Calculated values of gap between filled and empty levels and maximum atomic spin moment for 16 point defects in crystals that contain oxygen follow. Method: PBEsol. Program: SIESTA. Structures: relaxed with r2SCAN before these calculations.

```json
[
  {"crystal": "SrTiO3", "crystal structure": "cubic perovskite", "defect": "Si-doped, cell of 40 atoms", "gap between filled and empty levels (eV)": 0.000, "max. spin moment of an atom (μB)": 1.018},
  {"crystal": "YAlO3", "crystal structure": "R-3c", "defect": "16.7% N", "gap between filled and empty levels (eV)": 0.000, "max. spin moment of an atom (μB)": 0.682},
  {"crystal": "LaAlO3", "crystal structure": "R-3c", "defect": "25% Ru", "gap between filled and empty levels (eV)": 0.000, "max. spin moment of an atom (μB)": 0.693},
  {"crystal": "InGaZnO4", "crystal structure": "R3m", "defect": "Ca-doped, cell of 28 atoms", "gap between filled and empty levels (eV)": 0.000, "max. spin moment of an atom (μB)": 0.078},
  {"crystal": "ZrO2", "crystal structure": "P4_2/nmc", "defect": "Na-doped, cell of 24 atoms", "gap between filled and empty levels (eV)": 0.000, "max. spin moment of an atom (μB)": 0.288},
  {"crystal": "CaLi2SiO4", "crystal structure": "I-42m", "defect": "Ca-on-Li antisite, cell of 32 atoms", "gap between filled and empty levels (eV)": 0.000, "max. spin moment of an atom (μB)": 0.280},
  {"crystal": "MgO2", "crystal structure": "Pa-3", "defect": "Li interstitial, cell of 25 atoms", "gap between filled and empty levels (eV)": 0.000, "max. spin moment of an atom (μB)": 0.153},
  {"crystal": "CaCdSi2O6", "crystal structure": "C2/c", "defect": "Cd vacancy, cell of 39 atoms", "gap between filled and empty levels (eV)": 0.000, "max. spin moment of an atom (μB)": 0.289},
  {"crystal": "LuTaO4", "crystal structure": "P2/c", "defect": "Ta vacancy, cell of 23 atoms", "gap between filled and empty levels (eV)": 0.044, "max. spin moment of an atom (μB)": 1.115},
  {"crystal": "KBi2SbO6", "crystal structure": "R3", "defect": "K vacancy, cell of 39 atoms", "gap between filled and empty levels (eV)": 0.046, "max. spin moment of an atom (μB)": 0.159},
  {"crystal": "Sr3AlO4F", "crystal structure": "I4/mcm", "defect": "Cd-doped, cell of 36 atoms", "gap between filled and empty levels (eV)": 0.055, "max. spin moment of an atom (μB)": 0.203},
  {"crystal": "HfPbO3", "crystal structure": "R3c", "defect": "Al-doped, cell of 30 atoms", "gap between filled and empty levels (eV)": 0.086, "max. spin moment of an atom (μB)": 0.356},
  {"crystal": "Sc2GaInO6", "crystal structure": "R3", "defect": "In vacancy, cell of 39 atoms", "gap between filled and empty levels (eV)": 0.284, "max. spin moment of an atom (μB)": 0.537},
  {"crystal": "WSnO4", "crystal structure": "P2_13", "defect": "In-doped, cell of 24 atoms", "gap between filled and empty levels (eV)": 0.479, "max. spin moment of an atom (μB)": 0.538},
  {"crystal": "LaScSi2O7", "crystal structure": "C2", "defect": "7.14% N", "gap between filled and empty levels (eV)": 0.686, "max. spin moment of an atom (μB)": 0.691},
  {"crystal": "Al2O3", "crystal structure": "R-3c", "defect": "H interstitial, cell of 41 atoms", "gap between filled and empty levels (eV)": 1.796, "max. spin moment of an atom (μB)": 0.407}
]
```

The maximum atomic spin moment and the gap between filled and empty levels show no consistent connection here. The Ta vacancy in LuTaO4 has the largest maximum atomic spin moment in the table (1.115 μB), and Ca-doped InGaZnO4 has the smallest maximum atomic spin moment (0.078 μB).